**Calculated work function and density of states near the Fermi level of films that contain niobium**

We consider 18 films that contain niobium. For each of them, work function and density of states near the Fermi level were calculated with r2SCAN+SOC, using the unnamed plane-wave code. All crystal structures had been optimized with r2SCAN before the calculations.

| crystal | crystal structure | film | work function (eV) | DOS within 0.2 eV of the Fermi level (states/eV per atom) |
|---|---|---|---|---|
| Zr3NbC2N2(11-20) | R-3m | 4.8 Å | 3.1 | 0.411 |
| HfTaNbC3(010) | Imm2 | 9.0 Å | 3.4 | 0.223 |
| Nb5W2(100) | I4/mmm | 4.8 Å | 3.6 | 0.797 |
| Nb8Ru(101) | I4/mmm | 6.1 Å | 3.6 | 1.070 |
| Nb8Au(101) | I4/mmm | 6.4 Å | 3.7 | 1.039 |
| TiNb2N3(010) | Cmcm | 7.6 Å | 3.8 | 0.442 |
| Nb2Mo3(100) | C2/m | 6.5 Å | 4.0 | 1.121 |
| Nb2SbC(11-20) | P6_3/mmc | 5.0 Å | 4.1 | 0.686 |
| TaNbC2(11-20) | R-3m | 4.7 Å | 4.1 | 0.493 |
| NbGe2(11-20) | P6_222 | 10.7 Å | 4.2 | 0.477 |
| NbSi2(11-20) | P6_422 | 8.7 Å | 4.2 | 0.322 |
| Nb4O5(001) | P4_2/nmc | 4.8 Å | 4.2 | 0.518 |
| NbWSi2C4(11-20) | P3m1 | 4.7 Å | 4.3 | 0.201 |
| MgNbPt2(110) | P4/mmm | 10.1 Å | 4.4 | 0.568 |
| Nb3S4(0001) | P6_3/m | 6.7 Å | 4.5 | 0.477 |
| Nb4WMo5(110) | P4/mmm | 6.8 Å | 4.6 | 1.104 |
| TaNb4Mo5(110) | P4/mmm | 6.8 Å | 4.6 | 1.100 |
| NbPt8(001) | I4/mmm | 7.8 Å | 5.3 | 0.981 |

We look for a trend between the work function and the density of states near the Fermi level. This table shows none. Look at the column for the density of states near the Fermi level. Its largest entry, 1.121 states/eV per atom, is that of Nb2Mo3(100). Its smallest entry, 0.201 states/eV per atom, is that of NbWSi2C4(11-20).